# Minimum direct gap, density and mean nearest-neighbour distance of crystals that contain oxygen

This entry collects the minimum direct gap, density and mean nearest-neighbour distance of 10 crystals that contain oxygen. All values come from PBEsol calculations run in VASP.

| crystal | structure | minimum direct gap (eV) | density (g/cm³) | mean nearest-neighbour distance (Å) |
|---|---|---|---|---|
| AgH2ClO | Cmcm | 1.896 | 4.061 | 1.497 |
| Mg2Al3InO8 | Cm | 3.082 | 4.223 | 1.909 |
| ScTaSi2O8 | I-4m2 | 3.938 | 5.467 | 1.704 |
| Na2HfMoO6 | R3 | 1.836 | 5.806 | 2.018 |
| KYSn2O6 | P4/mmm | 2.231 | 5.877 | 2.169 |
| HfSi2GeO8 | Pmmm | 1.754 | 6.335 | 1.837 |
| Te8O | C2 | 0.617 | 6.592 | 2.614 |
| KBiO2 | P4mm | 1.200 | 6.659 | 2.318 |
| MoPb2O5 | C2/m | 2.888 | 7.118 | 1.973 |
| Cs3TaNb2O9 | Cmmm | 1.437 | 7.312 | 2.218 |

- Crystals with a larger minimum direct gap tend to have a smaller mean nearest-neighbour distance, though the trend is not strict.
- Not every pair follows it, however. For Mg2Al3InO8 the minimum direct gap is 3.082 eV and for AgH2ClO it is 1.896 eV, so Mg2Al3InO8 has the larger minimum direct gap, but its mean nearest-neighbour distance of 1.909 Å is larger than the 1.497 Å found for AgH2ClO.
- The minimum direct gap ranges from 0.617 eV for Te8O to 3.938 eV for ScTaSi2O8.